Computed bulk modulus, longitudinal speed of sound, Poisson's ratio and minimum optical phonon frequency in crystals of space group I-4m2 that contain oxygen

This table gives calculated values of the bulk modulus, longitudinal speed of sound, Poisson's ratio and minimum optical phonon frequency for 7 crystals of space group I-4m2 that contain oxygen. The calculations used PBEsol as implemented in the unnamed code.

\begin{tabular}{lrrrr}
\hline
crystal & bulk modulus (GPa) & longitudinal speed of sound (km/s) & Poisson's ratio & min. optical phonon at Γ (cm⁻¹) \\
\hline
Cd5S4O & 67.7 & 4.159 & 0.3870 & 37.27 \\
YTaSi2O8 & 215.4 & 7.785 & 0.3017 & 114.76 \\
TiWO4 & 195.4 & 6.763 & 0.2598 & 162.21 \\
Li2ScInO4 & 107.4 & 6.364 & 0.2561 & 129.53 \\
LuScAs2O8 & 148.7 & 6.460 & 0.3027 & 84.15 \\
SiGeSn2O8 & 197.2 & 7.235 & 0.3206 & 106.62 \\
LuTaSi2O8 & 222.0 & 7.216 & 0.2975 & 121.52 \\
\hline
\end{tabular}

Crystals with a higher minimum optical phonon frequency tend to have a lower Poisson's ratio. The trend does not hold everywhere. Compared with Li2ScInO4, TiWO4 has a higher minimum optical phonon frequency (162.21 cm⁻¹ against 129.53 cm⁻¹), but its Poisson's ratio is higher (0.2598 against 0.2561). The highest Poisson's ratio in the table belongs to Cd5S4O (0.3870), the lowest to Li2ScInO4 (0.2561). Not all of these crystals have necessarily been made. Such calculations cannot tell which can be, and some exist only on paper.